Calculated volume per atom and formation energy of crystals of space group P3m1 that contain carbon

Calculations with PBEsol in VASP 6.6.1 give the volume per atom and formation energy of the 11 crystals of space group P3m1 that contain carbon listed below.

<table>
<tr><th>crystal</th><th>volume per atom (Å³)</th><th>formation energy (eV/atom)</th></tr>
<tr><td>Ti3Ta3Al2C4</td><td>12.78</td><td>-0.7573</td></tr>
<tr><td>TiNbC</td><td>13.20</td><td>-0.6000</td></tr>
<tr><td>TiTaNb2C2</td><td>13.48</td><td>-0.5932</td></tr>
<tr><td>Zr3Nb3C4</td><td>14.18</td><td>-0.5749</td></tr>
<tr><td>TaNbCrMoC2</td><td>12.33</td><td>-0.3448</td></tr>
<tr><td>Ta3Nb5C8</td><td>11.34</td><td>-0.2256</td></tr>
<tr><td>Si2GeC3</td><td>10.85</td><td>-0.0476</td></tr>
<tr><td>Ge2Sn9C</td><td>29.54</td><td>0.3231</td></tr>
<tr><td>Tl2CO</td><td>18.23</td><td>0.5218</td></tr>
<tr><td>Sn2C</td><td>20.29</td><td>0.6013</td></tr>
<tr><td>Si4Sn3C9</td><td>11.63</td><td>0.9963</td></tr>
</table>

Ge2Sn9C has the largest volume per atom in the table, 29.54 Å³, and Si2GeC3 has the smallest, at 10.85 Å³. Knowing the volume per atom of a crystal here says little about its formation energy. Averaged over the 3 crystals that contain tin, the volume per atom is 20.49 Å³. For the remaining crystals it is 13.30 Å³.